This log entry collects the band gaps of 8 crystals of two elements, calculated at the TASK level in VASP 6.6.1. The geometries used here come from an earlier relaxation with HSE06. The mean atomic mass follows from the formula alone and is not an output of the runs.

| crystal | structure | mean atomic mass (u) | band gap (eV) |
|---|---|---|---|
| HfO2 | P4_2/nmc | 70.16 | 6.057 |
| MoO2 | fluorite | 42.65 | 1.596 |
| ZrO2 | rutile | 41.07 | 4.930 |
| ScN | zinc blende | 29.48 | 3.454 |
| TiO2 | I4_1/amd | 26.62 | 3.065 |
| BP | zinc blende | 20.89 | 1.476 |
| Mg3N2 | P6_3/mmc | 20.19 | 2.854 |
| BN | zinc blende | 12.41 | 5.423 |

For this set, band gap shows no obvious dependence on mean atomic mass. The largest band gap in the table belongs to HfO2 (6.057 eV), the smallest band gap to BP (1.476 eV).